Computed volume per atom, band gap and formation energy of crystals that contain caesium

This table covers 8 crystals that contain caesium. The columns give volume per atom, band gap and formation energy, calculated with PBE using ABINIT.

```
crystal           structure  volume per atom (Å³)  band gap (eV)  formation energy (eV/atom)
CsNbO3                 P4mm                18.550          1.613                     −2.4552
CsNbO3                 Amm2                19.363          3.784                     −2.3884
CsGeCl3                 R3m                33.716          2.089                     −1.4077
CsGeBrCl2                Cm                35.221          1.574                     −1.3472
CsGeBr2Cl                Cm                36.572          1.476                     −1.2883
CsGeBr3                 R3m                37.871          1.365                     −1.2301
CsBr              CsCl type                42.236          4.257                     −1.8369
CsPbBr3    cubic perovskite                43.434          1.796                     −1.3962
```

CsBr has the largest band gap in the table, at 4.257 eV. CsGeBr3 has the smallest, at 1.365 eV. As a tendency, a higher formation energy goes with a smaller band gap. CsGeCl3 and CsNbO3 (P4mm) go against the tendency. The formation energy is higher for CsGeCl3, at −1.4077 eV/atom against −2.4552 eV/atom. Its band gap is still larger, at 2.089 eV against 1.613 eV.

Band gaps calculated with PBE are usually smaller than measured ones. The volumes here come from PBE. They are usually slightly larger than measured, so the densities are slightly low.